Below, 6 films that contain chromium with their work function and net spin moment per atom, each value calculated at the WC level in SIESTA 5.4.2. The input structures are PBEsol-relaxed.

```
crystal         crystal structure   film  work function (eV)  net moment per atom (μB)
CrCuS2(11-20)                 R3m  6.9 Å                4.84                      0.75
CrSb(10-10)             NiAs type  6.8 Å                4.77                      1.50
CrAlCo2(110)              Heusler  4.0 Å                4.75                      0.00
CrCdSe2(11-20)                R3m  6.2 Å                4.58                      1.00
CrN(110)                rock salt  4.3 Å                4.54                      1.05
CrPtTe2(11-20)              P-3m1  4.2 Å                4.48                      0.61
```

The work function of CrCuS2(11-20) is the largest in the set (4.84 eV), and that of CrPtTe2(11-20) is the smallest (4.48 eV). Knowing the work function of a crystal here tells you little about its net spin moment per atom.